We calculated the minimum direct gap and volume per atom of 9 crystals that contain titanium with BLYP, using SIESTA, and collect the results here.

```
crystal                    minimum direct gap (eV)  volume per atom (Å³)
PbTiO3 (cubic perovskite)                    1.764                 12.91
BaTiO3 (cubic perovskite)                    1.870                 13.52
PbTiO3 (R3m)                                 2.756                 13.56
TiO2 (P4_2/mnm)                              1.755                 10.97
MgTi2O5 (Pmmn)                               3.062                 13.01
ZrTiO4 (I4_1/amd)                            3.229                 12.93
CaTiO3 (cubic perovskite)                    2.335                 12.04
TiSiO4 (F-43m)                               4.148                 21.46
TiGeO4 (F-43m)                               3.984                 23.81
```

The volume per atom is largest for TiGeO4, with 23.81 Å³, and smallest for TiO2, with 10.97 Å³. Crystals with a larger volume per atom mostly have a larger minimum direct gap as well, though the trend is not strict.

Compare BaTiO3 and ZrTiO4. The volume per atom is larger for BaTiO3 (13.52 Å³ against 12.93 Å³), but the minimum direct gap of BaTiO3 is smaller (1.870 eV against 3.229 eV), contrary to the trend. For PbTiO3 (cubic perovskite) and ZrTiO4, the volume per atom hardly differs (12.91 Å³ against 12.93 Å³), whereas the minimum direct gap does (1.764 eV against 3.229 eV).

Calculated with BLYP, volumes are usually a bit too large. The densities are correspondingly a bit too low.